Elastic constant C12, Poisson's ratio, Young's modulus and density in crystals of space group F-43m that contain palladium

This table covers 8 crystals of space group F-43m that contain palladium. It gives their elastic constant C12, Poisson's ratio, Young's modulus and density, calculated with PET-OMat-S. The program was UPET.

| crystal | C12 (GPa) | Poisson's ratio | Young's modulus (GPa) | density (g/cm³) |
|---|---|---|---|---|
| ZrHfAlPd | 108 | 0.4856 | 9.5 | 8.97 |
| LiMgHgPd | 69 | 0.4045 | 40.1 | 8.07 |
| ZnNiCuPd | 145 | 0.3755 | 113.8 | 9.49 |
| Li2InPd | 53 | 0.3632 | 46.5 | 5.93 |
| LiMgCdPd | 60 | 0.3520 | 57.4 | 5.99 |
| ZrPd5 | 124 | 0.3338 | 158.4 | 10.38 |
| Li2AlPd | 56 | 0.3096 | 75.8 | 4.31 |
| LiMgPdSn | 65 | 0.3061 | 85.0 | 6.18 |

There is a positive tendency. Where the density is higher, the elastic constant C12 is mostly higher too. Not every pair fits. For Li2InPd the density is 5.93 g/cm³ and the elastic constant C12 is 53 GPa. For Li2AlPd they are 4.31 g/cm³ and 56 GPa. The elastic constant C12 of Li2InPd is lower, although its density is higher.

Crystals that contain lithium: 5 entries, mean density 6.10 g/cm³. All others: mean density 9.61 g/cm³. The density ranges from 4.31 g/cm³ for Li2AlPd to 10.38 g/cm³ for ZrPd5.